Results for films with (001) faces that contain indium: mean nearest-neighbour distance and surface energy

The table below lists the mean nearest-neighbour distance and surface energy of 11 films with (001) faces that contain indium. All values were calculated with PET-MAD-S 1.6 in UPET.

```json
[
  {"crystal": "Sc2InN3(001)", "crystal structure": "Immm", "film": "4.8 Å", "mean nearest-neighbour distance (Å)": 2.233, "surface energy (J/m²)": 3.264},
  {"crystal": "In2MoO6(001)", "crystal structure": "P4_2/mnm", "film": "19.3 Å", "mean nearest-neighbour distance (Å)": 1.960, "surface energy (J/m²)": 1.433},
  {"crystal": "YInN2(001)", "crystal structure": "I4_1/amd", "film": "11.6 Å", "mean nearest-neighbour distance (Å)": 2.306, "surface energy (J/m²)": 1.149},
  {"crystal": "ScInN2(001)", "crystal structure": "I4_1/amd", "film": "4.5 Å", "mean nearest-neighbour distance (Å)": 2.202, "surface energy (J/m²)": 1.108},
  {"crystal": "InN(001)", "crystal structure": "rock salt", "film": "18.6 Å", "mean nearest-neighbour distance (Å)": 2.316, "surface energy (J/m²)": 0.952},
  {"crystal": "Ca3In2As4(001)", "crystal structure": "Pnnm", "film": "8.7 Å", "mean nearest-neighbour distance (Å)": 2.732, "surface energy (J/m²)": 0.886},
  {"crystal": "GaInS3(001)", "crystal structure": "C2/m", "film": "14.0 Å", "mean nearest-neighbour distance (Å)": 2.346, "surface energy (J/m²)": 0.810},
  {"crystal": "InAs(001)", "crystal structure": "rock salt", "film": "8.5 Å", "mean nearest-neighbour distance (Å)": 2.779, "surface energy (J/m²)": 0.416},
  {"crystal": "AlIn6(001)", "crystal structure": "C2/m", "film": "9.4 Å", "mean nearest-neighbour distance (Å)": 3.079, "surface energy (J/m²)": 0.405},
  {"crystal": "In(001)", "crystal structure": "fcc", "film": "7.2 Å", "mean nearest-neighbour distance (Å)": 3.325, "surface energy (J/m²)": 0.371},
  {"crystal": "InCl(001)", "crystal structure": "Cmcm", "film": "13.4 Å", "mean nearest-neighbour distance (Å)": 2.824, "surface energy (J/m²)": 0.156}
]
```

The mean nearest-neighbour distance ranges from 1.960 Å for In2MoO6(001) to 3.325 Å for In(001). A higher surface energy is, for the most part, accompanied by a smaller mean nearest-neighbour distance. One deviation concerns Sc2InN3(001) and In2MoO6(001). The surface energy is higher for Sc2InN3(001), at 3.264 J/m² against 1.433 J/m², but the mean nearest-neighbour distance of Sc2InN3(001), 2.233 Å, is larger than that of In2MoO6(001), 1.960 Å.